We consider 13 crystals of the CsCl type. For each of them, density and lattice parameter a were calculated with MACE-MPA-0, using MACE.

| crystal | density (g/cm³) | a (Å) |
|---|---|---|
| KI | 3.351 | 4.3489 |
| CsH | 3.906 | 3.8468 |
| DyMg | 5.674 | 3.7953 |
| YCd | 6.324 | 3.7530 |
| ErCd | 9.058 | 3.7149 |
| ZnPb | 9.278 | 3.6539 |
| MgAl | 2.185 | 3.3905 |
| ZrPd | 8.656 | 3.3595 |
| NbPt | 13.722 | 3.2664 |
| TaV | 12.265 | 3.1546 |
| FePt | 14.377 | 3.0717 |
| CuW | 14.948 | 3.0177 |
| VMn | 7.397 | 2.8752 |

The density and the lattice parameter a are roughly opposed here. A higher density generally comes with a smaller lattice parameter a. An exception to the trend: NbPt has a higher density than VMn (13.722 g/cm³ against 7.397 g/cm³), but a larger lattice parameter a (3.2664 Å against 2.8752 Å). Of all the crystals, CuW has the highest density, with 14.948 g/cm³. At the other end stands MgAl, with 2.185 g/cm³.